Crystals that contain carbon, calculated density of states near the Fermi level and Fermi velocity

Listed are 6 crystals that contain carbon with their density of states near the Fermi level and Fermi velocity, as calculated with PBE in ABINIT 10.8.3. The crystal structures were relaxed beforehand with r2SCAN. The mean atomic mass is derived from the formula rather than computed.

```
crystal  structure  mean atomic mass (u)  DOS within 0.2 eV of the Fermi level (states/eV per atom)  mean Fermi velocity (×10⁵ m/s)
TaSiC2         R3m                    58                                                        0.4                            3.75
NbSiC2         R3m                    36                                                        0.5                            3.36
HfNbCN         R3m                    74                                                        0.3                            6.61
MoSiC2         R3m                    37                                                        0.4                            3.07
WSiC2          R3m                    59                                                        0.4                            3.45
SiC        WC type                    20                                                        0.3                           10.92
```

Where the density of states near the Fermi level is higher, the Fermi velocity is mostly lower. An exception: the density of states near the Fermi level of NbSiC2 is higher than that of MoSiC2 (0.5 states/eV per atom against 0.4 states/eV per atom), whereas its Fermi velocity is higher (3.36 ×10⁵ m/s against 3.07 ×10⁵ m/s). SiC has the highest Fermi velocity in the table, 10.92 ×10⁵ m/s. The lowest Fermi velocity, 3.07 ×10⁵ m/s, belongs to MoSiC2.